The table lists the mean nearest-neighbour distance, surface energy, work function and density of states near the Fermi level of 10 films that contain nitrogen, calculated with LDA in CP2K 2026.2.

| crystal | crystal structure | film | mean nearest-neighbour distance (Å) | surface energy (J/m²) | work function (eV) | DOS within 0.2 eV of the Fermi level (states/eV per atom) |
|---|---|---|---|---|---|---|
| ZrN(001) | rock salt | 11.5 Å | 2.2153 | 1.788 | 2.7 | 0.3 |
| ScTiN2(010) | Pmmn | 8.8 Å | 2.0681 | 1.536 | 3.0 | 0.2 |
| Ti4CN(100) | I-4m2 | 4.2 Å | 2.0392 | 2.258 | 3.7 | 0.8 |
| TiN(001) | rock salt | 6.3 Å | 2.0274 | 1.748 | 3.2 | 0.4 |
| Ti2N(001) | I4_1/amd | 8.9 Å | 2.0255 | 2.362 | 3.8 | 0.5 |
| Ti5VN6(100) | C2/m | 12.6 Å | 2.0214 | 1.571 | 3.3 | 0.4 |
| ZrTiN(100) | Pmn2_1 | 6.4 Å | 2.0139 | 2.705 | 3.3 | 1.0 |
| VMoN2(10-10) | P-3m1 | 4.9 Å | 1.9975 | 2.659 | 5.1 | 0.6 |
| VN(11-20) | WC type | 8.1 Å | 1.9644 | 4.016 | 4.5 | 0.6 |
| V2CN(110) | P4/mmm | 8.3 Å | 1.9624 | 1.649 | 4.5 | 0.8 |

The work function ranges from 2.7 eV for ZrN(001) to 5.1 eV for VMoN2(10-10). The mean nearest-neighbour distance tends to fall as the work function rises. Ti2N(001) and ZrTiN(100) run against this tendency. Ti2N(001) has the larger work function, 3.8 eV against 3.3 eV, but its mean nearest-neighbour distance, 2.0255 Å, is larger than the 2.0139 Å of ZrTiN(100). Mean work function: 4.3 eV for the 4 crystals that contain vanadium, 3.3 eV for the rest.